**Calculated minimum direct gap and density of crystals that contain sulfur**

Calculations with SCAN in GPAW gave the minimum direct gap and density shown here. The set covers 8 crystals that contain sulfur. Mean atomic mass comes from the formula, not from the calculations.

```
crystal            minimum direct gap (eV)  mean atomic mass (u)  density (g/cm³)
LiS (P-62m)                           1.81                 19.50              1.9
KS (P-62m)                            2.14                 35.58              2.0
Ca2Zn2SeS3 (P3m1)                     2.03                 48.26              3.1
Zn2Be2SeS3 (P3m1)                     2.79                 40.49              3.8
ZnS (wurtzite)                        2.78                 48.72              4.2
Ba2SeS (P4/mmm)                       2.39                 96.42              4.6
InCdPS (R3m)                          1.10                 72.57              4.8
GaAuS2 (I-42d)                        0.16                 82.70              6.5
```

In most cases, where the density is higher, the mean atomic mass is higher. Not all pairs follow the trend. Zn2Be2SeS3 has a higher density than Ca2Zn2SeS3 (3.8 g/cm³ vs. 3.1 g/cm³). Its mean atomic mass is lower, though: 40.49 u vs. 48.26 u. Why Ca2Zn2SeS3 is less dense than Zn2Be2SeS3: its atoms take up more room. The volumes per atom are 25.6 Å³ and 17.7 Å³. This is enough to offset the heavier atoms of Ca2Zn2SeS3. The density is highest for GaAuS2 and lowest for LiS. The two values are 6.5 g/cm³ and 1.9 g/cm³. Calculations of this kind do not show whether all of these crystals can be made. Some of them exist only on paper.